### Calculated maximum atomic spin moments of crystals that contain cobalt

The table below lists the maximum atomic spin moments of 8 crystals that contain cobalt, as calculated with r2SCAN in VASP. Prior to these calculations, all structures were relaxed with PBE+U. The values of the mean atomic mass follow directly from the chemical formula and are not calculated results.

```json
[
  {"crystal": "Lu2CoO4", "structure": "Pnma", "mean atomic mass (u)": 67.55, "max. spin moment of an atom (μB)": 2.6},
  {"crystal": "NaCo2BiO4", "structure": "P4/nmm", "mean atomic mass (u)": 51.73, "max. spin moment of an atom (μB)": 2.6},
  {"crystal": "BaCo2O3", "structure": "Cmmm", "mean atomic mass (u)": 50.53, "max. spin moment of an atom (μB)": 2.5},
  {"crystal": "Sr2CoO3F", "structure": "P4/nmm", "mean atomic mass (u)": 43.02, "max. spin moment of an atom (μB)": 2.7},
  {"crystal": "YCoAgF6", "structure": "P321", "mean atomic mass (u)": 41.08, "max. spin moment of an atom (μB)": 2.8},
  {"crystal": "Rb3Co2NiF9", "structure": "R-3m", "mean atomic mass (u)": 40.26, "max. spin moment of an atom (μB)": 2.7},
  {"crystal": "Cr2CoTeO6", "structure": "Immm", "mean atomic mass (u)": 38.65, "max. spin moment of an atom (μB)": 4.0},
  {"crystal": "Rb4MgCo3F12", "structure": "Im-3m", "mean atomic mass (u)": 38.55, "max. spin moment of an atom (μB)": 2.8}
]
```

Crystals with a higher mean atomic mass mostly have a smaller maximum atomic spin moment. An exception is found in Lu2CoO4 and BaCo2O3: Lu2CoO4 has the higher mean atomic mass of the two (67.55 u against 50.53 u), yet its maximum atomic spin moment is larger than that of BaCo2O3 (2.6 μB against 2.5 μB). Of the crystals listed, Cr2CoTeO6 has the largest maximum atomic spin moment, at 4.0 μB, and BaCo2O3 the smallest, at 2.5 μB.